Here are 7 crystals that contain chromium. The columns show density of states near the Fermi level, density, volume per atom and formation energy. These are calculated values. The method is LDA, and the program is Quantum ESPRESSO.

```
crystal    structure  DOS within 0.2 eV of the Fermi level (states/eV per atom)  density (g/cm³)  volume per atom (Å³)  formation energy (eV/atom)
CrBC           P-6m2                                                       0.70             5.87                  7.06                      0.1706
VCr2N3         P-6m2                                                       0.62             6.97                  7.82                     -1.1705
VCrMo2N4       P-3m1                                                       0.49             8.20                  8.88                     -1.0329
Cr3Co3Ir2      P-6m2                                                       1.01            13.35                 11.15                     -0.0960
Cr3Sn          Pm-3n                                                       0.89             8.83                 12.91                      0.2215
Ti3Cr3S           Cm                                                       0.77             5.97                 13.17                     -0.2152
Li2CrSe2       P-4m2                                                       0.40             3.83                 19.43                     -0.6693
```

- The top value of the formation energy belongs to Cr3Sn: 0.2215 eV/atom. The bottom value belongs to VCr2N3: -1.1705 eV/atom.
- The formation energy tends to follow the density of states near the Fermi level. Crystals whose density of states near the Fermi level is higher mostly have a formation energy that is higher.
- Not every pair fits. VCr2N3 has the higher density of states near the Fermi level, 0.62 states/eV per atom compared with 0.40 states/eV per atom for Li2CrSe2. Its formation energy, -1.1705 eV/atom, is lower than the -0.6693 eV/atom of Li2CrSe2.